We calculated the surface energy and mean nearest-neighbour distance of 12 films with (11-20) faces. The method was PET-OMAD-S, and the runs were done in UPET.

```
crystal	crystal structure	film	surface energy (J/m²)	mean nearest-neighbour distance (Å)
Pb2TeS(11-20)	R-3m	6.5 Å	0.56	2.90
Al3CuPt(11-20)	P3m1	4.2 Å	1.35	2.51
Ga3As2N(11-20)	P3m1	7.4 Å	0.28	2.17
BiSb3(11-20)	R3m	4.4 Å	0.29	2.89
NbN(11-20)	WC type	5.9 Å	2.79	2.10
In2AsP(11-20)	R3m	10.6 Å	0.59	2.56
CuAuSn2(11-20)	P-3m1	6.5 Å	0.85	2.64
Si4GeC(11-20)	P3m1	5.4 Å	0.88	2.12
LuScBiSb(11-20)	R3m	6.4 Å	0.98	2.90
ZrTiN2(11-20)	R-3m	9.3 Å	2.81	2.08
CdCN2(11-20)	R-3m	12.3 Å	0.46	1.49
AlGaAsP(11-20)	P3m1	7.9 Å	0.74	2.36
```

In the table, ZrTiN2(11-20) has the highest surface energy. That value is 2.81 J/m². At the other end sits Ga3As2N(11-20), with 0.28 J/m². Now compare the mean nearest-neighbour distance with the surface energy. In this table there is no clear relation between them. Compare NbN(11-20) and Si4GeC(11-20). Their mean nearest-neighbour distance is nearly the same, 2.10 Å and 2.12 Å. Their surface energy is clearly different, 2.79 J/m² and 0.88 J/m².